For 7 crystals with the antifluorite structure I ran optB88-vdW calculations in VASP 6.6.1. The table gives the resulting bulk modulus, shear modulus and band gap.

```
crystal  bulk modulus (GPa)  shear modulus (GPa)  band gap (eV)
Al2Au                103.47                   38          0.000
Ga2Au                 66.61                   14          0.000
Al2Co                116.69                   50          0.000
Li2Te                 26.76                   19          2.567
Li2Se                 34.56                   27          3.046
Li2S                  41.67                   34          3.459
Li2O                  82.52                   71          5.154
```

- Where the shear modulus is higher, the bulk modulus is mostly higher as well.
- Li2Se and Ga2Au go against this. Li2Se has the higher shear modulus (27 GPa against 14 GPa), yet its bulk modulus is lower: 34.56 GPa against 66.61 GPa.
- The bulk modulus ranges from 26.76 GPa for Li2Te to 116.69 GPa for Al2Co.